Work function and maximum atomic spin moment of films that contain iron

The table lists the work function and maximum atomic spin moment of 7 films that contain iron, calculated with r2SCAN in the unnamed plane-wave code. Atomic positions and cell parameters were taken from earlier relaxations with PBE.

| crystal | crystal structure | film | work function (eV) | max. spin moment of an atom (μB) |
|---|---|---|---|---|
| Fe3Co2(0001) | R-3m | 8.2 Å | 4.433 | 2.89 |
| FeCoPd2(110) | Pmmm | 8.8 Å | 4.708 | 3.33 |
| Fe3Si(110) | Fm-3m | 7.9 Å | 4.719 | 2.83 |
| Fe7Co2C3(100) | – | 8 Å, Co at the surface | 4.102 | 2.95 |
| Fe3CoB2(110) | Fmm2 | 3.6 Å | 4.149 | 2.79 |
| FeNi(001) | – | 9 Å, Fe at the surface | 4.123 | 3.19 |
| Fe2CoNi(100) | Imm2 | 4.9 Å | 4.240 | 3.09 |

The work function and the maximum atomic spin moment show no systematic relation here. Of the crystals in the table, FeCoPd2(110) has the largest maximum atomic spin moment (3.33 μB) and Fe3CoB2(110) the smallest maximum atomic spin moment (2.79 μB).